Outward shift of the neighbours and density of states near the Fermi level of carbon vacancies

The table lists 7 carbon vacancies with their outward shift of the neighbours and density of states near the Fermi level. All values were calculated with r2SCAN in GPAW.

| crystal | crystal structure | defect | mean outward shift of neighbours (Å) | DOS within 0.4 eV of the Fermi level (states/eV per atom) |
|---|---|---|---|---|
| NbC | rock salt | C vacancy, cell of 31 atoms | 0.1 | 0.37 |
| Ta2VC3 | I4/mmm | C vacancy (next to 5 Ta and 1 V), cell of 29 atoms | 0.1 | 0.43 |
| Ge5C | P3m1 | C vacancy, cell of 23 atoms | −0.2 | 0.16 |
| Ge3C | P-6m2 | C vacancy, cell of 31 atoms | 0.2 | 0.16 |
| Ta2C | CdI2 type | C vacancy, cell of 26 atoms | 0.0 | 0.36 |
| HfTa3C4 | Pm-3m | C vacancy (next to 2 Hf and 4 Ta), cell of 31 atoms | 0.1 | 0.29 |
| Ge7C | P-43m | C vacancy, cell of 31 atoms | −0.1 | 0.30 |

Of the crystals here, 3 contain germanium. For them the mean density of states near the Fermi level is 0.21 states/eV per atom, against 0.36 states/eV per atom for the others. For these crystals, the outward shift of the neighbours and the density of states near the Fermi level do not seem to be related.